### Results: density of states near the Fermi level and work function of films with (110) faces

The table below lists the density of states near the Fermi level and work function of 14 films with (110) faces, all calculated with PBE in VASP.

```
crystal         crystal structure                     film  DOS within 0.2 eV of the Fermi level (states/eV per atom)  work function (eV)
Ca(110)                       fcc                   17.4 Å                                                      1.375               2.814
HfTaSi(110)                  Fmmm                    8.9 Å                                                      0.770               3.800
Al2NiCu(110)               P4/mmm                    8.3 Å                                                      0.377               4.696
SrHg(110)               CsCl type                    5.7 Å                                                      0.772               2.741
TiNiCu(110)                  I4mm                    8.9 Å                                                      0.640               4.477
CoNiSi2(110)                    –   9 Å, Co at the surface                                                      0.572               4.877
AlPd(110)               CsCl type                   10.9 Å                                                      0.364               4.795
CoNiW2(110)                  Pmmm                   10.9 Å                                                      0.934               5.087
NbN(110)              zinc blende                   16.8 Å                                                      0.470               4.103
Al5Ni3Cu2(110)             P4/mmm                    6.2 Å                                                      0.480               4.688
AlCo(110)               CsCl type                   22.2 Å                                                      0.490               4.867
PdIr(110)                  P4/mmm                    5.8 Å                                                      1.708               5.173
WMoSi4(110)                  Cmme                    3.9 Å                                                      0.640               4.849
Ti5Al3Ge2(110)                  –  10 Å, Ge at the surface                                                      0.809               3.656
```

Of all the entries, PdIr(110) comes out with the highest density of states near the Fermi level (1.708 states/eV per atom) and AlPd(110) with the lowest density of states near the Fermi level (0.364 states/eV per atom). The table shows no clear relationship between the work function and the density of states near the Fermi level. CoNiW2(110) and PdIr(110) have almost the same work function (5.087 eV and 5.173 eV), but their density of states near the Fermi level differs clearly: 0.934 states/eV per atom against 1.708 states/eV per atom.